## Crystals of space group I4/mmm that contain copper: volume per atom, elastic constant C12, Fermi velocity and maximum zone-centre phonon frequency without LO shift

Here we collect 7 crystals of space group I4/mmm that contain copper. For each one the table gives the volume per atom, elastic constant C12, Fermi velocity and maximum zone-centre phonon frequency without LO shift, calculated with PBEsol using VASP 6.6.1.

```
crystal  volume per atom (Å³)  C12 (GPa)  mean Fermi velocity (×10⁵ m/s)  max. phonon at Γ, no LO shift (cm⁻¹)
NiCu2Ru                11.791        198                            1.85                                   272
NiCu2Pt                12.099        197                            3.18                                   253
Cu2Ir                  12.428        174                            3.79                                   244
GaCu2                  12.459        138                           10.69                                   199
InCuPd2                14.951        131                           10.22                                   208
InNi2Cu                12.773        124                            6.62                                   252
ScCu2                  14.576        106                            5.00                                   266
```

Among these crystals, NiCu2Ru has the highest elastic constant C12 (198 GPa) and ScCu2 the lowest (106 GPa). Crystals with a higher elastic constant C12 tend to have a smaller volume per atom, though not in every case. Not every pair follows this. For InCuPd2 the elastic constant C12 is 131 GPa and the volume per atom is 14.951 Å³. For InNi2Cu they are 124 GPa and 12.773 Å³. So the higher elastic constant C12 here comes with the larger volume per atom. Averaged over the 3 crystals that contain nickel, the elastic constant C12 is 173 GPa, compared with 137 GPa for the rest.